I ran optB88-vdW calculations in SIESTA 5.4.2 for 13 crystals that contain silver, and the table gives the resulting Fermi velocity and density of states near the Fermi level. The structures were not relaxed in these runs, as that had already been done with PBEsol. The mean atomic mass was not a result of the calculations but followed from the formula.

```
crystal            mean atomic mass (u)  mean Fermi velocity (×10⁵ m/s)  DOS within 0.2 eV of the Fermi level (states/eV per atom)
Co2NiAg (Pmm2)                    71.11                            2.35                                                       1.17
Co2AgIr (Pmm2)                   104.49                            2.41                                                       1.11
TiCo2Ag (Pmm2)                    68.40                            2.35                                                       0.94
CoAg2Sn (F-43m)                   98.35                            4.25                                                       0.73
BaGaAg2 (R-3m)                   105.70                            5.67                                                       0.55
Ni2AgSn (Heusler)                 85.99                            6.34                                                       0.55
NiAg2Sn (F-43m)                   98.29                            7.86                                                       0.42
ScGaAgPt (F-43m)                 104.41                            6.00                                                       0.40
Ag2PtSn (F-43m)                  132.38                            9.33                                                       0.35
GaCdAgPt (F-43m)                 121.27                            9.90                                                       0.34
Ag2PdSn (F-43m)                  110.22                           10.13                                                       0.33
LiGaAgPt (F-43m)                  94.90                           10.09                                                       0.32
Ag2AuSn (F-43m)                  132.85                           10.44                                                       0.23
```

- Of all the crystals in the table, Co2NiAg came out with the highest density of states near the Fermi level, 1.17 states/eV per atom, while Ag2AuSn came out with the lowest density of states near the Fermi level, 0.23 states/eV per atom.
- Crystals with a higher density of states near the Fermi level mostly had a lower Fermi velocity.
- One exception was Co2AgIr: its density of states near the Fermi level was higher than that of TiCo2Ag (1.11 states/eV per atom against 0.94 states/eV per atom), yet its Fermi velocity was higher (2.41 ×10⁵ m/s against 2.35 ×10⁵ m/s).
- The 4 crystals that contain cobalt had a mean density of states near the Fermi level of 0.99 states/eV per atom, against 0.39 states/eV per atom for the rest.

Some of these crystals exist only on paper, and calculations like these did not tell whether all of them can be made.